Calculation setup: non-SCC DFTB, code DFTB+. The table gives density and volume per atom for 18 crystals that contain silicon. The mean atomic mass is not a calculated result. It follows directly from the formula.

```
crystal  structure  mean atomic mass (u)  density (g/cm³)  volume per atom (Å³)
SiC       P4_2/mnm                 20.05             2.96                 11.24
SiO2        P6_422                 20.03             2.55                 13.02
SiO2      fluorite                 20.03             4.45                  7.47
SiO2        P3_221                 20.03             2.71                 12.29
SiC           Pmma                 20.05             2.97                 11.20
Si3N4         P31c                 20.04             3.20                 10.39
SiO2      P4_2/mnm                 20.03             4.45                  7.48
SiO2        I4/mmm                 20.03             1.99                 16.68
SiC           Amm2                 20.05             2.94                 11.33
SiO2          Pccn                 20.03             2.55                 13.05
SiO2            Cc                 20.03             2.33                 14.30
SiC2          P3m1                 17.37             3.15                  9.15
SiO2          Imma                 20.03             1.86                 17.87
SiC           R-3m                 20.05             3.02                 11.02
SiO2        C222_1                 20.03             2.39                 13.91
SiC2         P-3m1                 17.37             3.09                  9.33
SiO2      P4_32_12                 20.03             2.46                 13.52
SiO2        P6_222                 20.03             2.55                 13.02
```

There is an inverse tendency between density and volume per atom. Where the density is higher, the volume per atom is mostly smaller. Compare Si3N4 with SiC2 (P3m1): density 3.20 g/cm³ against 3.15 g/cm³, so Si3N4 has the higher density. Its volume per atom, 10.39 Å³, is still larger than the 9.15 Å³ of SiC2 (P3m1). Density in g/cm³ = 1.6605 × (mean atomic mass in u) / (volume per atom in Å³).